### Table of maximum gap near the Fermi level, substitution energy and change in volume per atom for antimony-doped crystals

Listed below are 17 antimony-doped crystals with their maximum gap near the Fermi level, substitution energy and change in volume per atom. All values were calculated with PBEsol in GPAW 26.7.0.

```
crystal      crystal structure                                                                defect  max. gap near the Fermi level (eV)  substitution energy (eV)  change in volume (%)
Cs2PtH6                  Fm-3m                                            Sb-doped, cell of 36 atoms                               2.502                     4.790                  1.22
SrLi4Se2Br2             P4/mmm                                            Sb-doped, cell of 36 atoms                               0.885                     3.287                 -0.37
PbF2                  fluorite                                            Sb-doped, cell of 24 atoms                               2.389                     2.505                  2.65
Zn2CdTeS2                 P3m1                                            Sb-doped, cell of 36 atoms                               0.269                     2.024                  1.26
CdHgSeS                    R3m  Sb-doped, −1.5% biaxial strain in the (0001) plane, cell of 28 atoms                               0.632                     1.466                  2.16
SiSnC2                    P3m1                                            Sb-doped, cell of 36 atoms                               0.786                     1.403                 -0.38
Li2GePbSe4                 I-4                                            Sb-doped, cell of 32 atoms                               0.398                     1.392                 -0.57
Al4AsP3                    R3m                                            Sb-doped, cell of 32 atoms                               0.749                     1.080                  1.56
Si5Ge9                     R3m                                            Sb-doped, cell of 42 atoms                               0.351                     0.965                  1.41
SiGe                I2_12_12_1                                            Sb-doped, cell of 32 atoms                               0.350                     0.859                  1.67
Si11Ge5                     Pm                                            Sb-doped, cell of 32 atoms                               0.348                     0.852                  1.07
Si5Ge3                    Pmm2   Sb-doped, +1.5% biaxial strain in the (001) plane, cell of 32 atoms                               0.246                     0.848                  0.27
SiGe2                     C2/m   Sb-doped, +0.5% biaxial strain in the (001) plane, cell of 36 atoms                               0.400                     0.758                  1.21
Si14GeSn                 P-42m                                            Sb-doped, cell of 32 atoms                               0.224                     0.742                  1.37
Al5GaAs6                  Pmm2                                            Sb-doped, cell of 24 atoms                               1.066                     0.659                  1.95
Ga5BAs6                   Pmm2                                            Sb-doped, cell of 24 atoms                               0.232                     0.620                  1.95
Si3GeSn                     Cm                                            Sb-doped, cell of 30 atoms                               0.445                     0.613                 -0.16
```

The change in volume per atom ranges from -0.57 % for Sb-doped Li2GePbSe4 to 2.65 % for Sb-doped PbF2. When the crystals are compared by maximum gap near the Fermi level and by change in volume per atom, no clear connection between the two is found. The 3 crystals that contain tin have a mean change in volume per atom of 0.28 %, and the others one of 1.25 %.

The energies listed are for neutral defects, where atoms are exchanged with the pure elements.